Computed formation energy and density of crystals of space group Imm2 that contain antimony

The following table summarizes calculated formation energy and density for 14 crystals of space group Imm2 that contain antimony. The calculations employed PET-MAD-S 1.6 as implemented in UPET.

```
crystal       formation energy (eV/atom)  density (g/cm³)
GaSbTe2Se                         -0.074              6.4
AlIn2SbP2                         -0.339              4.6
Al5Sb4P                           -0.321              3.9
Ga3In2Sb5                         -0.224              5.6
GaIn4Sb3As2                       -0.279              5.6
In3SbAsP                          -0.300              5.4
Al2Ga3Sb2As3                      -0.392              4.8
In5SbAs2P2                        -0.327              5.3
GaIn4Sb3P2                        -0.263              5.4
Al3SbAsP                          -0.486              3.5
AlGa2Sb3                          -0.242              5.1
In5SbP4                           -0.320              5.0
Ga3SbAsP                          -0.354              5.1
GeSb2Te2Se2                       -0.077              5.7
```

The highest formation energy in the table, -0.074 eV/atom, belongs to GaSbTe2Se, and the lowest, -0.486 eV/atom, to Al3SbAsP. The formation energy generally follows the density, being higher in crystals whose density is higher. A counterexample is given by In3SbAsP and AlGa2Sb3. With a density of 5.4 g/cm³, In3SbAsP exceeds AlGa2Sb3 (5.1 g/cm³) in this respect, but its formation energy, -0.300 eV/atom, is lower than the -0.242 eV/atom found for AlGa2Sb3.